## Films that contain iron: mean nearest-neighbour distance and surface energy

Using LAMMPS with EAM, we calculated the mean nearest-neighbour distance and surface energy for 11 films that contain iron. The table shows what came out.

| crystal | crystal structure | film | mean nearest-neighbour distance (Å) | surface energy (J/m²) |
|---|---|---|---|---|
| FeNiPd(010) | Imm2 | 8.8 Å | 2.550 | 1.71 |
| FeCu3(110) | P4/mmm | 3.6 Å | 2.519 | 1.59 |
| Fe3Ni2Pt(100) | C2/m | 15.3 Å | 2.494 | 2.14 |
| FeNi2Pt(110) | Pmmm | 4.1 Å | 2.487 | 2.22 |
| FeCo2Pd(110) | P4mm | 7.5 Å | 2.476 | 1.84 |
| FeNi6(100) | C2/m | 12.4 Å | 2.474 | 1.94 |
| FeNi2Pt2(10-11) | R-3m | 6.9 Å | 2.474 | 2.18 |
| Fe3Ni2(001) | C2/m | 11.0 Å | 2.441 | 1.94 |
| Fe2Co5(100) | C2/m | 3.9 Å | 2.431 | 2.21 |
| FeCo(010) | P2_1/m | 12.0 Å | 2.426 | 1.78 |
| Fe3Ni(110) | Fm-3m | 6.0 Å | 2.417 | 1.57 |

In this table the surface energy and the mean nearest-neighbour distance are not related in any clear way. FeNiPd(010) has the largest mean nearest-neighbour distance here, 2.550 Å, while Fe3Ni(110) has the smallest mean nearest-neighbour distance, 2.417 Å.